### Crystals of space group P-6m2: calculated elastic constant C33, elastic constant C11 and formation energy

This table collects calculated elastic constant C33, elastic constant C11 and formation energy for 12 crystals of space group P-6m2, obtained with SevenNet-l3i5 in SevenNet.

| crystal | C33 (GPa) | C11 (GPa) | formation energy (eV/atom) |
|---|---|---|---|
| CdAgN | 198.37 | 94.1 | 0.5516 |
| Mn2CoIrGe2 | 189.60 | 72.7 | -0.2220 |
| Ca3TiAs2C | 115.18 | 76.0 | -0.5073 |
| Na2LiBiO4 | 45.97 | 60.6 | -1.1082 |
| Sr2NiCuSb2 | 64.00 | 102.6 | -0.6861 |
| Sr2NiCuP2 | 93.13 | 133.3 | -0.8410 |
| Sc2CuSiN4 | 212.34 | 156.7 | -0.7607 |
| TiPbN2 | 298.52 | 139.5 | -0.0224 |
| La2HSeSF | 102.48 | 149.0 | -2.3101 |
| RbIn6Ag4 | 48.33 | 45.7 | -0.0910 |
| Sr2NiCuAs2 | 81.30 | 112.4 | -0.7992 |
| GaRu6Sn | 350.84 | 259.4 | 0.1012 |

The elastic constant C33 ranges from 45.97 GPa for Na2LiBiO4 to 350.84 GPa for GaRu6Sn. As a tendency, the elastic constant C11 grows with the elastic constant C33 across these crystals.

Compare Mn2CoIrGe2 and Sr2NiCuAs2: the elastic constant C33 is 189.60 GPa for Mn2CoIrGe2 and 81.30 GPa for Sr2NiCuAs2, yet the elastic constant C11 of Mn2CoIrGe2, 72.7 GPa, is lower than that of Sr2NiCuAs2, 112.4 GPa. A further exception is CdAgN, which has a higher elastic constant C33 than Sr2NiCuP2 (198.37 GPa against 93.13 GPa) but a lower elastic constant C11 (94.1 GPa against 133.3 GPa). Replacing one element by the next in its group lowers the elastic constant C33 at each step: Sr2NiCuP2 93.13 GPa, Sr2NiCuAs2 81.30 GPa, Sr2NiCuSb2 64.00 GPa. The 3 crystals that contain nitrogen have a mean elastic constant C33 of 236.41 GPa, the others a mean of 121.20 GPa.